For 14 films that contain iron, the table gives the density of states near the Fermi level, net spin moment per atom and work function as calculated with r2SCAN+rVV10 in VASP. The structures were relaxed beforehand with PBEsol, a different method.

<table>
<tr><th>crystal</th><th>crystal structure</th><th>film</th><th>DOS within 0.2 eV of the Fermi level (states/eV per atom)</th><th>net moment per atom (μB)</th><th>work function (eV)</th></tr>
<tr><td>Fe4Co(001)</td><td>I4/mmm</td><td>14.1 Å</td><td>0.692</td><td>2.571</td><td>3.85</td></tr>
<tr><td>FeCoB(110)</td><td>Fmmm</td><td>7.1 Å</td><td>0.598</td><td>1.231</td><td>4.34</td></tr>
<tr><td>Fe2B(101)</td><td>I4/mcm</td><td>4.8 Å</td><td>0.443</td><td>1.668</td><td>4.37</td></tr>
<tr><td>MnFeNi(110)</td><td>I4mm</td><td>3.4 Å</td><td>0.555</td><td>2.595</td><td>4.45</td></tr>
<tr><td>FeNi(110)</td><td>P4/mmm</td><td>7.0 Å</td><td>0.925</td><td>1.794</td><td>4.68</td></tr>
<tr><td>FeRu(001)</td><td>Fd-3m</td><td>3.7 Å</td><td>1.176</td><td>1.730</td><td>4.69</td></tr>
<tr><td>FePd(10-10)</td><td>NiAs type</td><td>4.6 Å</td><td>0.807</td><td>1.704</td><td>4.73</td></tr>
<tr><td>Fe2PdPt(100)</td><td>I4/mmm</td><td>7.6 Å</td><td>0.759</td><td>1.784</td><td>4.78</td></tr>
<tr><td>FeSb2(010)</td><td>Pnnm</td><td>9.6 Å</td><td>0.557</td><td>0.542</td><td>4.87</td></tr>
<tr><td>AlFe3(111)</td><td>Cu3Au type</td><td>6.2 Å</td><td>0.650</td><td>1.893</td><td>4.87</td></tr>
<tr><td>Fe3Pd(111)</td><td>Cu3Au type</td><td>8.5 Å</td><td>1.030</td><td>2.292</td><td>4.92</td></tr>
<tr><td>FeW3(110)</td><td>Fm-3m</td><td>8.7 Å</td><td>0.850</td><td>0.522</td><td>4.94</td></tr>
<tr><td>Fe3NiPt(001)</td><td>–</td><td>13 Å, Pt at the surface</td><td>0.602</td><td>1.955</td><td>4.96</td></tr>
<tr><td>FeB4(010)</td><td>Pnnm</td><td>13.2 Å</td><td>0.196</td><td>0.053</td><td>5.82</td></tr>
</table>

At 1.176 states/eV per atom, the density of states near the Fermi level of FeRu(001) is the highest in the table. At 0.196 states/eV per atom, that of FeB4(010) is the lowest. No clear trend connects net spin moment per atom with density of states near the Fermi level in this table. The density of states near the Fermi level averages 0.412 states/eV per atom among the 3 crystals that contain boron and 0.782 states/eV per atom among the rest.